# Table of mean nearest-neighbour distance, energy above the bulk and layer spacing for sheets that contain antimony

Calculated data: mean nearest-neighbour distance, energy above the bulk and layer spacing of 15 sheets that contain antimony. Method: PET-MAD-S 1.6+D3(BJ). Program: UPET.

| crystal | form | mean nearest-neighbour distance (Å) | energy above the bulk (J/m²) | layer spacing (Å) |
|---|---|---|---|---|
| SrSbSe2F | 2 layers | 2.58 | 0.50 | 14.3347 |
| GeSnSb4Te8 | 2 layers | 2.97 | 0.39 | 14.1735 |
| Bi3SbTe6 | 2 layers | 3.05 | 0.32 | 10.5956 |
| Bi4Sb2Te9 | 2 layers | 3.05 | 0.33 | 10.5870 |
| BiSbTe3 | 2 layers | 3.05 | 0.35 | 10.5691 |
| BiSb3Te6 | 2 layers | 3.01 | 0.36 | 10.5518 |
| InBiSb4Te9 | 2 layers | 2.99 | 0.36 | 10.4214 |
| ScSb3Te4Se2 | 2 layers | 2.81 | 0.36 | 10.1197 |
| BiSb3Te3S3 | 2 layers | 2.66 | 0.35 | 9.9849 |
| Sb4Te3S3 | 2 layers | 2.75 | 0.31 | 9.9297 |
| SbAsTe2S | 3 layers | 2.84 | 0.39 | 9.8827 |
| In2Sb2Te3Se3 | 2 layers | 2.81 | 0.38 | 9.6927 |
| Sb4Se3S3 | 3 layers | 2.73 | 0.33 | 9.5694 |
| InSbSe3 | 2 layers | 2.76 | 0.41 | 9.3426 |
| MgSbSe3 | 2 layers | 2.54 | 0.34 | 6.8019 |

The energy above the bulk of SrSbSe2F is 0.50 J/m², the highest here. The energy above the bulk of Sb4Te3S3 is 0.31 J/m², the lowest here. Sorting by mean nearest-neighbour distance does not put the energy above the bulk in any clear order. For Sb4Te3S3 and InSbSe3, the mean nearest-neighbour distance is close (2.75 Å, 2.76 Å). The energy above the bulk is 0.31 J/m² for Sb4Te3S3 and 0.41 J/m² for InSbSe3.